**Surface energy and band gap, films with (010) faces that contain indium**

This table gives 7 films with (010) faces that contain indium with their surface energy and band gap, calculated in FLEUR with PBEsol.

\begin{tabular}{lrrrr}
\hline
crystal & crystal structure & film & surface energy (J/m²) & band gap (eV) \\
\hline
InAg2Sn(010) & P2\_1/m & 7.4 Å & 0.6 & 0.0 \\
ZrHfIn2(010) & P2\_1/m & 4.1 Å & 1.4 & 0.0 \\
YScInN3(010) & Imm2 & 9.4 Å & 1.0 & 1.2 \\
InBr(010) & Cmcm & 6.0 Å & 0.1 & 2.3 \\
InI(010) & Cmcm & 6.2 Å & 0.1 & 1.9 \\
Sc3In2N5(010) & Immm & 9.1 Å & 1.1 & 1.2 \\
Sc2InN3(010) & Immm & 9.1 Å & 1.1 & 1.1 \\
\hline
\end{tabular}

Band gap tends to be smaller where surface energy is higher. One exception: the surface energy of Sc3In2N5(010) is higher than that of InAg2Sn(010), 1.1 J/m² against 0.6 J/m², yet its band gap, 1.2 eV, is larger than 0.0 eV.